**Surface energy and mean nearest-neighbour distance of films that contain manganese**

The table summarizes the surface energy and mean nearest-neighbour distance computed for 17 films that contain manganese, using the PET-OMat-S method as implemented in UPET.

| crystal | crystal structure | film | surface energy (J/m²) | mean nearest-neighbour distance (Å) |
|---|---|---|---|---|
| Mn3CdTe4(10-10) | P-3m1 | 11.0 Å | 0.29 | 2.834 |
| MnCrTe2(110) | P4/mmm | 8.6 Å | 0.29 | 2.826 |
| MnAu2(001) | I4/mmm | 4.3 Å | 1.06 | 2.807 |
| BaMn2P2(101) | I4/mmm | 7.2 Å | 1.07 | 2.452 |
| MnZn(110) | CsCl type | 4.2 Å | 1.34 | 2.643 |
| CeMn2Ge2(100) | I4/mmm | 3.9 Å | 1.46 | 2.562 |
| MnO(110) | rock salt | 4.7 Å | 1.48 | 2.173 |
| YMnSi(100) | P4/nmm | 7.7 Å | 1.48 | 2.539 |
| Mn2NiPd(110) | P4/mmm | 6.1 Å | 1.59 | 2.533 |
| Mn2ZnAl(110) | P4/mmm | 3.9 Å | 1.64 | 2.627 |
| MnAl(101) | P4/mmm | 12.8 Å | 1.67 | 2.604 |
| Mn3Ga(110) | Fm-3m | 4.0 Å | 1.67 | 2.490 |
| MnCu(11-20) | R-3m | 7.7 Å | 1.73 | 2.506 |
| MnRuP2(001) | P2_1/m | 12.0 Å | 1.90 | 2.302 |
| MnCo3(110) | Pmmm | 6.1 Å | 2.21 | 2.432 |
| MnFe3(010) | Cmmm | 4.0 Å | 2.49 | 2.389 |
| MnFe6(100) | C2/m | 4.4 Å | 2.78 | 2.412 |

A higher surface energy is generally accompanied by a smaller mean nearest-neighbour distance, although the trend is not strict. One counterexample is found in Mn2ZnAl(110), whose surface energy is higher than that of BaMn2P2(101) (1.64 J/m² against 1.07 J/m²) while its mean nearest-neighbour distance is larger (2.627 Å against 2.452 Å).